**Calculated change in volume per atom, distance to the site's neighbours and maximum gap near the Fermi level for iodine-doped crystals**

Calculations with PBE+D3(BJ) in the unnamed plane-wave code were carried out for 14 iodine-doped crystals, and the resulting change in volume per atom, distance to the site's neighbours and maximum gap near the Fermi level are tabulated below.

| crystal | crystal structure | defect | change in volume (%) | mean distance to neighbours (Å) | max. gap near the Fermi level (eV) |
|---|---|---|---|---|---|
| WMoTe2Se2 | P3m1 | I-doped, cell of 24 atoms | -0.30 | 2.76 | 0.288 |
| Bi2Te3 | R-3m | I-doped, cell of 35 atoms | 1.03 | 3.24 | 0.291 |
| GaInTeSe | R3m | I-doped, cell of 28 atoms | 1.06 | 2.85 | 0.312 |
| InSe | P6_3/mmc | I-doped, cell of 32 atoms | 1.47 | 2.98 | 0.327 |
| BiSbTeSe2 | R3m | I-doped, cell of 35 atoms | 1.42 | 3.16 | 0.424 |
| WMoSeS3 | P3m1 | I-doped, cell of 24 atoms | 1.17 | 2.77 | 0.442 |
| WMo3SeS7 | P3m1 | I-doped, cell of 48 atoms | 1.15 | 2.77 | 0.470 |
| WS2 | P6_3/mmc | I-doped, cell of 24 atoms | 3.18 | 2.79 | 0.546 |
| W2TeSe3 | P3m1 | I-doped, cell of 24 atoms | -0.38 | 2.76 | 0.557 |
| SnSeS | P2/m | I-doped, cell of 24 atoms | 3.52 | 3.04 | 0.562 |
| PtSnSeS3 | P3m1 | I-doped, −0.8% biaxial strain in the (0001) plane, cell of 24 atoms | 2.38 | 3.01 | 0.591 |
| Ga3InSe3S | P3m1 | I-doped, cell of 32 atoms | 1.53 | 2.78 | 0.696 |
| SnS2 | CdI2 type | I-doped, +1.6% biaxial strain in the (0001) plane, cell of 27 atoms | 4.62 | 3.00 | 1.223 |
| HfTiCl8 | P2 | I-doped, cell of 30 atoms | 2.91 | 2.85 | 1.731 |

A tendency is seen for the change in volume per atom to be larger in crystals whose maximum gap near the Fermi level is larger. I-doped W2TeSe3 does not follow this tendency. Compared with I-doped InSe, it has the larger maximum gap near the Fermi level (0.557 eV against 0.327 eV), but the smaller change in volume per atom (-0.38 % against 1.47 %).